Here we look at 17 crystals of space group C222. Their maximum zone-centre phonon frequency without LO shift, phonon-limited resistivity at 300 K, density of states near the Fermi level and Debye temperature were calculated with PBEsol, using the unnamed code, and are collected in the table.

| crystal | max. phonon at Γ, no LO shift (cm⁻¹) | resistivity from phonons at 300 K (μΩ cm) | DOS within 0.2 eV of the Fermi level (states/eV per atom) | elastic Debye temperature (K) |
|---|---|---|---|---|
| TaV2Ge6 | 280.61 | 65.69 | 0.51 | 475.18 |
| Ti2NbSi4Ge2 | 398.82 | 14.61 | 0.31 | 642.34 |
| NbMo2Si6 | 424.11 | 39.33 | 0.28 | 702.10 |
| Ti2VGe6 | 292.06 | 20.61 | 0.40 | 512.14 |
| Ti2TaGe6 | 287.39 | 17.70 | 0.34 | 475.07 |
| TiV2Si6 | 425.82 | 18.02 | 0.34 | 796.49 |
| Ti2VSi4Ge2 | 391.41 | 15.03 | 0.35 | 668.08 |
| TiTa2Si6 | 417.04 | 12.71 | 0.24 | 596.82 |
| Ti2TaSi4Ge2 | 403.10 | 13.91 | 0.30 | 591.81 |
| Zr2TaGe6 | 257.86 | 18.44 | 0.30 | 443.69 |
| Ti2TaSi6 | 406.88 | 12.42 | 0.30 | 666.37 |
| TaNb2Ge6 | 266.06 | 49.15 | 0.40 | 464.98 |
| Ti2MoSi4Ge2 | 406.12 | 17.73 | 0.30 | 647.31 |
| NbV2Si6 | 434.35 | 42.36 | 0.51 | 754.43 |
| TiNb2Si6 | 407.23 | 14.87 | 0.26 | 707.43 |
| NbW2Si6 | 429.05 | 32.98 | 0.24 | 602.14 |
| Ti2NbGe6 | 284.72 | 18.77 | 0.35 | 504.11 |

- In this set, no crystal has a maximum zone-centre phonon frequency without LO shift above that of NbV2Si6 (434.35 cm⁻¹), and none has one below that of Zr2TaGe6 (257.86 cm⁻¹).
- As a rule, the maximum zone-centre phonon frequency without LO shift and the Debye temperature rise together here, although the rule need not hold for every pair.
- A case that runs against it is TiTa2Si6, whose maximum zone-centre phonon frequency without LO shift of 417.04 cm⁻¹ exceeds the 391.41 cm⁻¹ of Ti2VSi4Ge2, while its Debye temperature of 596.82 K is lower than the value for Ti2VSi4Ge2, 668.08 K.
- The maximum zone-centre phonon frequency without LO shift is 425.82 cm⁻¹ for TiV2Si6 and 429.05 cm⁻¹ for NbW2Si6, nearly the same. The Debye temperature, however, is 796.49 K for the first and 602.14 K for the second.